Crystals of space group Pm: density and mean nearest-neighbour distance

For 14 crystals of space group Pm, the density and mean nearest-neighbour distance were calculated with PBE+D3(BJ), using the unnamed code. The results are given in the following table. The column for mean atomic mass is obtained from the formula of each crystal and not from the calculations.

\begin{tabular}{lrrr}
\hline
crystal & density (g/cm³) & mean nearest-neighbour distance (Å) & mean atomic mass (u) \\
\hline
Al3B5N8 & 2.546 & 1.52 & 15.4 \\
ScNbSe2S2 & 4.713 & 2.50 & 60.0 \\
Sn2TeS3 & 5.159 & 2.65 & 76.9 \\
Ti4Se7S & 5.162 & 2.52 & 64.7 \\
ZrTiTeSe3 & 5.913 & 2.62 & 83.9 \\
ZrTiTe2Se2 & 6.180 & 2.65 & 92.0 \\
Hf3WSe3S5 & 7.267 & 2.53 & 93.0 \\
NbWTe2S2 & 7.774 & 2.53 & 99.3 \\
VW3Te4S4 & 8.117 & 2.50 & 103.4 \\
NbW3Te4S4 & 8.211 & 2.54 & 106.9 \\
NbWMo2Te8 & 8.427 & 2.74 & 124.1 \\
W3MoTeSe7 & 8.772 & 2.56 & 110.7 \\
W3MoTe8 & 9.356 & 2.74 & 139.0 \\
NbW3Te8 & 9.365 & 2.75 & 138.8 \\
\hline
\end{tabular}

Among these crystals the mean nearest-neighbour distance is largest for NbW3Te8 (2.75 Å) and smallest for Al3B5N8 (1.52 Å). In general, the mean atomic mass is higher where the mean nearest-neighbour distance is larger. One departure from this concerns Sn2TeS3 and VW3Te4S4. Although the mean nearest-neighbour distance of Sn2TeS3 is larger, at 2.65 Å against 2.50 Å, its mean atomic mass is lower, at 76.9 u against 103.4 u.